We take 13 crystals of three elements and compare their density and volume per atom, calculated with PET-OMat-S+D3(BJ) using UPET 0.3.1. The formula alone gives the mean atomic mass. It does not depend on the calculations.

```
crystal   structure  density (g/cm³)  volume per atom (Å³)  mean atomic mass (u)
K3BiCl6       Fm-3m              2.6                  35.0                  53.9
Li8GeO6         R-3              3.2                   7.9                  14.9
V3B3N8           Pm              3.7                   9.6                  21.2
Si2GeN4      P2_1/m              4.0                  11.1                  26.4
AlAgS2        I-42d              4.0                  20.8                  49.7
Ga2SeS           Cm              4.5                  23.0                  62.6
In2SeS           Pm              5.1                  27.9                  85.2
In8Se5S3         Pm              5.2                  28.3                  88.1
Ta3VSe10       Amm2              5.2                  31.3                  98.8
Ga2InAs3     P6_3mc              5.3                  24.8                  79.8
Sb2TeS2         R3m              5.5                  26.1                  87.0
SbBrO          Pnma              5.7                  21.0                  72.6
Lu2CdS4      spinel              5.9                  23.7                  84.4
```

Looking at volume per atom, the range runs from 7.9 Å³ for Li8GeO6 up to 35.0 Å³ for K3BiCl6. On the whole, the crystals with a larger volume per atom are also the ones with a higher mean atomic mass. Compare K3BiCl6 and Sb2TeS2. The volume per atom of K3BiCl6 is larger (35.0 Å³ against 26.1 Å³), but its mean atomic mass is lower (53.9 u against 87.0 u). Split the table: the 4 crystals that contain selenium average 27.6 Å³ in volume per atom, the remaining ones 20.0 Å³.